Table of electron affinity and ionisation energy for sheets that contain antimony

The table lists the electron affinity and ionisation energy of 7 sheets that contain antimony, calculated with HSE06 in VASP 6.6.1. The crystal structures come from an earlier relaxation with r2SCAN+D3(BJ).

| crystal | form | electron affinity (eV) | ionisation energy (eV) |
|---|---|---|---|
| SbI3 | 2 layers | 3.8 | 6.537 |
| Sb2TeSe2 | single layer | 4.6 | 5.789 |
| Sb2Se3 | 2 layers | 4.8 | 5.494 |
| BiSbTe2Se | single layer | 4.3 | 5.472 |
| Bi4Sb2Te9 | 2 layers | 4.4 | 5.228 |
| Sb6Te7Se2 | 2 layers | 4.3 | 5.101 |
| Sb2Te3 | 3 layers | 4.3 | 4.893 |

The largest electron affinity in the table belongs to Sb2Se3, 4.8 eV, the smallest to SbI3, 3.8 eV. Across this table, electron affinity and ionisation energy are not clearly related. The mean electron affinity is 4.5 eV among the 4 crystals that contain selenium and 4.2 eV among the rest.